### Point defects in crystals that contain nitrogen: maximum atomic spin moment and maximum gap near the Fermi level

Here are 16 point defects in crystals that contain nitrogen, with their maximum atomic spin moment and maximum gap near the Fermi level as calculated with LDA using CP2K. These values rest on structures that had already been relaxed with a different method, PBEsol.

| crystal | crystal structure | defect | max. spin moment of an atom (μB) | max. gap near the Fermi level (eV) |
|---|---|---|---|---|
| ScAl2InN4 | I-4 | 25% Cd, −1% biaxial strain in the (001) plane | 0.2 | 1.7 |
| YScGa4N6 | Cm | 8.33% Zn | 0.2 | 2.5 |
| Si3N4 | I-43d | 4.17% Al | 0.1 | 3.9 |
| MgGeN2 | Pna2_1 | N vacancy (site 2 of 2), cell of 31 atoms | 0.3 | 1.6 |
| Ge2SiN4 | Pm | 12.5% O | 0.6 | 1.6 |
| CsCSN | Pnma | Ga-doped, cell of 32 atoms | 0.9 | 2.3 |
| ScInN2 | P3m1 | N interstitial, cell of 37 atoms | 0.4 | 0.8 |
| Ga2InN3 | P3m1 | Ga-on-N antisite (site 1 of 6), cell of 36 atoms | 0.0 | 0.6 |
| ScAlN2 | Cmmm | Al vacancy, +1.6% biaxial strain in the (110) plane, cell of 31 atoms | 0.1 | 0.6 |
| ZnSiN2 | P3m1 | N vacancy (next to 1 Si), −0.75% biaxial strain in the (0001) plane, cell of 35 atoms | 0.3 | 0.6 |
| YAl3N4 | Cm | 6.25% C | 0.6 | 1.8 |
| BN | – | Si-doped, sheet, cell of 32 atoms | 0.8 | 1.7 |
| Al3GaB2N6 | Cm | Pb-doped, cell of 36 atoms | 0.3 | 1.9 |
| Ga3InN4 | P3m1 | Fe-doped, cell of 32 atoms | 3.9 | 0.3 |
| Si3Ge3N8 | C2 | In-doped, cell of 28 atoms | 0.2 | 2.3 |
| ScGaInN3 | Imm2 | Ga vacancy, −2.4% biaxial strain in the (001) plane, cell of 29 atoms | 0.7 | 1.0 |

Fe-doped Ga3InN4 tops the list for maximum atomic spin moment with 3.9 μB, while the Ga-on-N antisite in Ga2InN3 comes last with 0.0 μB. As for maximum atomic spin moment and maximum gap near the Fermi level, the table gives no sign that one tracks the other.